I used SIESTA with WC to calculate the effective electron mass and minimum direct gap of 9 crystals that contain zirconium. The table collects the results. The structures used here were relaxed beforehand with r2SCAN. The mean atomic mass is listed for reference and follows from the formula alone.

```
crystal             electron mass (mₑ)  mean atomic mass (u)  minimum direct gap (eV)
Sr2ZrTiO6 (Pmm2)                   1.8                  41.0                     2.79
ZrHf3O8 (P-42m)                    0.8                  62.9                     4.41
Ba2ZrTiO6 (Pmm2)                   0.7                  51.0                     2.68
Zr3HfO8 (C222)                     0.6                  48.3                     3.89
Ca3ZrHfO7 (I4mm)                   0.5                  41.8                     3.45
KYZr2O6 (P4/mmm)                   0.5                  40.6                     2.93
SrCaZr2O6 (P4/mmm)                 0.5                  40.6                     3.54
ZrHfSn2O8 (P422)                   0.4                  52.9                     2.92
PbZrO3 (Amm2)                      0.3                  69.3                     2.81
```

Sorting the crystals by mean atomic mass does not bring their minimum direct gap into any recognisable order. A similar mean atomic mass does not mean a similar minimum direct gap here: Sr2ZrTiO6 (41.0 u) and SrCaZr2O6 (40.6 u) have a minimum direct gap of 2.79 eV and 3.54 eV. No crystal here has a minimum direct gap above that of ZrHf3O8 (4.41 eV) or below that of Ba2ZrTiO6 (2.68 eV). Averaged over the 4 crystals that contain hafnium, the minimum direct gap is 3.67 eV. For the rest it is 2.95 eV.